In the following table I have gathered the mean nearest-neighbour distance and density of 11 crystals of the CsCl type, which were obtained from MACE-MPA-0 calculations carried out in MACE. The mean atomic mass is included for comparison, and it is obtained from the chemical formula rather than from the calculations.

```
crystal  mean nearest-neighbour distance (Å)  mean atomic mass (u)  density (g/cm³)
AlNi                                  2.4982                    43             5.93
TiRu                                  2.6646                    74             8.49
RuRe                                  2.6786                   144            16.12
ScRh                                  2.7934                    74             7.32
TaAl                                  2.8079                   104            10.13
TiNb                                  2.8383                    70             6.64
LaZn                                  3.2592                   102             6.36
CaIn                                  3.3502                    77             4.44
KI                                    3.7663                    83             3.35
RbI                                   3.8832                   106             3.91
CsI                                   4.0505                   130             4.22
```

The density and the mean nearest-neighbour distance appear to be inversely linked, since a higher density generally comes with a smaller mean nearest-neighbour distance in this set. TaAl does not follow this trend, however: its density is higher than that of AlNi (10.13 g/cm³ against 5.93 g/cm³), yet its mean nearest-neighbour distance, 2.8079 Å, is larger than the 2.4982 Å of AlNi. This is not the only exception, as the values for CsI and KI show too: at 4.22 g/cm³, the density of CsI is higher than the 3.35 g/cm³ of KI, but the mean nearest-neighbour distance of CsI, 4.0505 Å, is larger than the 3.7663 Å of KI.